### Change in volume per atom and distance to the site's neighbours of point defects in crystals that contain arsenic

The table lists the change in volume per atom and distance to the site's neighbours of 7 point defects in crystals that contain arsenic. All values were calculated with PBEsol+D3(BJ) in SIESTA 5.4.2.

| crystal | crystal structure | defect | change in volume (%) | mean distance to neighbours (Å) |
|---|---|---|---|---|
| Al3Ga4SbAs6 | I-4m2 | 16.7% C | -8.336 | 2.114 |
| In3Sb2As | Imm2 | 16.7% Zn | -4.305 | 2.546 |
| AlGa3InAs5 | Imm2 | 20% Si | -0.784 | 2.431 |
| Ga2AsN | P3m1 | 12.5% Ge | -0.545 | 2.372 |
| In6Sb5As | P3m1 | 6.67% Sn | -0.093 | 2.751 |
| AlGa2Sb2As | Cmc2_1 | 25% Te | 1.425 | 2.724 |
| In2AsP | P-4m2 | 25% Sn | 2.908 | 2.707 |

Where the change in volume per atom was larger, the distance to the site's neighbours was mostly larger too. Not every pair followed it. Ga2AsN with 12.5% Ge had a larger change in volume per atom than In3Sb2As with 16.7% Zn (-0.545 % against -4.305 %), but a distance to the site's neighbours of 2.372 Å, which was smaller than the 2.546 Å of In3Sb2As with 16.7% Zn.